### Computed distance to the site's neighbours, change in volume per atom and maximum atomic spin moment across point defects in crystals that contain nickel

Calculations with PBEsol, carried out in VASP, give the distance to the site's neighbours, change in volume per atom and maximum atomic spin moment of the 8 point defects in crystals that contain nickel listed below.

| crystal | crystal structure | defect | mean distance to neighbours (Å) | change in volume (%) | max. spin moment of an atom (μB) |
|---|---|---|---|---|---|
| Ba6Ni5O15 | R32 | Pd-doped, cell of 26 atoms | 2.000 | 2.08 | 1.48 |
| Fe2Ni2B3 | C2/c | 16.7% P | 2.258 | 4.84 | 1.34 |
| FeNi | C2 | 16.7% Co | 2.474 | -0.69 | 2.60 |
| ZnNi3 | Cu3Au type | 12.5% Cu | 2.475 | -0.44 | 0.40 |
| MnNi3 | Cu3Au type | 8.33% Al | 2.514 | 1.90 | 3.13 |
| MnFe2Ni9 | Cmmm | 11.1% Ag | 2.575 | 5.26 | 3.40 |
| AlNi | R-3m | 12.5% Co | 2.584 | -0.26 | 0.40 |
| Ni2Pd | Immm | 25% Pt | 2.624 | 6.99 | 0.79 |

Taken on their own, the 3 crystals that contain iron give a mean maximum atomic spin moment of 2.45 μB, against 1.24 μB for the rest. Comparing change in volume per atom with maximum atomic spin moment across the table reveals no clear pattern.